The table lists the minimum direct gap, effective electron mass and effective hole mass of 10 crystals of space group Cm, calculated with rev-vdW-DF2 in VASP.

| crystal | minimum direct gap (eV) | electron mass (mₑ) | hole mass (mₑ) |
|---|---|---|---|
| Ge7SnSe8 | 0.8 | 0.227 | 0.37 |
| MgGeO2 | 2.0 | 0.844 | 1.81 |
| HfSn2SeS5 | 0.8 | 0.570 | 0.61 |
| AlB3P2N2 | 0.9 | 0.464 | 0.45 |
| Ga2SeS | 1.5 | 0.269 | 0.34 |
| CdSnO2 | 1.5 | 1.186 | 3.26 |
| ZnPbSe2 | 1.0 | 0.153 | 0.29 |
| Sn8TeS7 | 1.0 | 0.242 | 1.02 |
| Mo4Se7S | 1.3 | 0.602 | 0.95 |
| GaIn3Se3S | 0.3 | 0.087 | 0.20 |

The effective electron mass ranges from 0.087 mₑ for GaIn3Se3S to 1.186 mₑ for CdSnO2. The data show a general trend of effective hole mass rising with effective electron mass. Compared with Sn8TeS7, HfSn2SeS5 has a larger effective electron mass (0.570 mₑ against 0.242 mₑ), while its effective hole mass is smaller (0.61 mₑ against 1.02 mₑ). Averaged over the 6 crystals that contain selenium, the effective electron mass is 0.318 mₑ. The other crystals average 0.684 mₑ.